## Data on crystals of space group I4/mmm: shear modulus, elastic constant C13 and volume per atom

Each of the 8 crystals of space group I4/mmm below appears with its shear modulus, elastic constant C13 and volume per atom, computed with PBE in the unnamed code.

| crystal | shear modulus (GPa) | C13 (GPa) | volume per atom (Å³) |
|---|---|---|---|
| Sc3Ga2N5 | 132.66 | 141.4 | 10.87 |
| YAlIn2N4 | 105.92 | 122.6 | 12.52 |
| ZrAl3 | 84.22 | 44.1 | 17.47 |
| Y2ScBN4 | 80.89 | 97.6 | 12.62 |
| Fe4Co3Ni | 65.14 | 173.0 | 11.54 |
| YScPb | 34.51 | 30.7 | 27.52 |
| SrCa2F6 | 34.28 | 39.8 | 14.87 |
| Cs2RbI3 | 4.22 | 2.9 | 58.06 |

The volume per atom ranges from 10.87 Å³ for Sc3Ga2N5 to 58.06 Å³ for Cs2RbI3. On the whole, the elastic constant C13 runs against the volume per atom, with a larger volume per atom usually accompanied by a lower elastic constant C13.

For ZrAl3 and SrCa2F6, the tendency is reversed. Although ZrAl3 has the larger volume per atom (17.47 Å³ against 14.87 Å³), its elastic constant C13 of 44.1 GPa is higher than that of SrCa2F6, 39.8 GPa. The 3 crystals that contain nitrogen have a mean volume per atom of 12.00 Å³, while the others average 25.89 Å³.